Mean nearest-neighbour distance, lattice parameter b and formation energy of crystals of space group C222 that contain silicon from calculation

For 8 crystals of space group C222 that contain silicon, the following table gives the mean nearest-neighbour distance, lattice parameter b and formation energy. These values come from calculations with MACE-MPA-0+D3(BJ), carried out in MACE.

```
crystal,mean nearest-neighbour distance (Å),b (Å),formation energy (eV/atom)
Si2CO6,1.488,8.1920,-2.2433
Si2GeO6,1.632,9.0577,-2.5714
TiSi2O6,1.643,9.4775,-3.0104
ZrSi4GeO12,1.646,9.3863,-2.7814
Si2SnO6,1.655,9.5834,-2.4682
ZrSi2O6,1.662,10.0296,-2.9990
Zr2HfSiO8,1.927,10.1766,-3.3250
W2MoSi6,2.527,7.9306,-0.4937
```

- As a tendency, the crystals whose formation energy is higher show a smaller lattice parameter b, even if a few do not fit.
- Si2SnO6 and ZrSi4GeO12 run against this tendency. Si2SnO6 has the higher formation energy (-2.4682 eV/atom against -2.7814 eV/atom), while its lattice parameter b of 9.5834 Å is larger than the 9.3863 Å of ZrSi4GeO12.
- If we separate out the 3 crystals that contain zirconium, their mean lattice parameter b is 9.8642 Å, while the others average 8.8482 Å.
- Of all the crystals in the table, Zr2HfSiO8 has the largest lattice parameter b, at 10.1766 Å, whereas W2MoSi6 has the smallest lattice parameter b, at 7.9306 Å.